Crystals of space group C2 that contain sulfur: effective hole mass, density and minimum direct gap

Listed are 9 crystals of space group C2 that contain sulfur with their effective hole mass, density and minimum direct gap, all computed at the PBEsol level in VASP.

<table>
<tr><th>crystal</th><th>hole mass (mₑ)</th><th>density (g/cm³)</th><th>minimum direct gap (eV)</th></tr>
<tr><td>Zr2Se3S</td><td>2.410</td><td>4.061</td><td>1.683</td></tr>
<tr><td>Cu2B2Te3S</td><td>0.214</td><td>6.131</td><td>0.755</td></tr>
<tr><td>Si2Se3S</td><td>0.895</td><td>3.669</td><td>2.418</td></tr>
<tr><td>Al2Cu2SeS3</td><td>0.541</td><td>3.928</td><td>1.514</td></tr>
<tr><td>HfSnSe2S2</td><td>0.798</td><td>4.938</td><td>1.091</td></tr>
<tr><td>NaCuH2S2</td><td>1.661</td><td>2.262</td><td>2.652</td></tr>
<tr><td>Hf2Se3S</td><td>1.962</td><td>5.683</td><td>1.930</td></tr>
<tr><td>Ga3In5S8</td><td>0.343</td><td>4.695</td><td>0.966</td></tr>
<tr><td>In2Au2S3O3</td><td>0.783</td><td>7.233</td><td>0.883</td></tr>
</table>

A larger effective hole mass tends to go with a larger minimum direct gap. Zr2Se3S and Si2Se3S run against the tendency. Zr2Se3S has the larger effective hole mass, 2.410 mₑ against 0.895 mₑ, yet the smaller minimum direct gap, 1.683 eV against 2.418 eV. Zr2Se3S has the largest effective hole mass in the table (2.410 mₑ), Cu2B2Te3S the smallest effective hole mass (0.214 mₑ). Whether each of these crystals can be made is not settled by such calculations, and some are known only on paper.